# Computed values of density and minimum optical phonon frequency for crystals that contain lanthanum

Using MACE-MPA-0 in MACE 0.3.16, the density and minimum optical phonon frequency were calculated for 7 crystals that contain lanthanum, and these values make up the table below.

| crystal | structure | density (g/cm³) | min. optical phonon at Γ (cm⁻¹) |
|---|---|---|---|
| La2GePbO6 | P4/mmm | 7.3 | -275.10 |
| La2AlBiO6 | Fm-3m | 7.3 | -264.47 |
| LaGdTeO2 | P3m1 | 7.1 | 90.86 |
| KLaHfRuO6 | F-43m | 7.0 | -176.38 |
| LaTiAlGeO6 | F-43m | 5.6 | -205.56 |
| LaB6 | Pm-3m | 4.6 | 161.39 |
| La2TiAlS6 | P4/mmm | 4.4 | -72.01 |

In most cases, the crystals with a higher minimum optical phonon frequency are the ones whose density is lower, so the two properties tend to change in opposite directions. An example that breaks the trend is LaGdTeO2, whose minimum optical phonon frequency of 90.86 cm⁻¹ is higher than the -205.56 cm⁻¹ of LaTiAlGeO6, but whose density of 7.1 g/cm³ is higher than the 5.6 g/cm³ of LaTiAlGeO6.

In the table, a negative frequency stands for an imaginary one, which means that the structure is not stable in this form.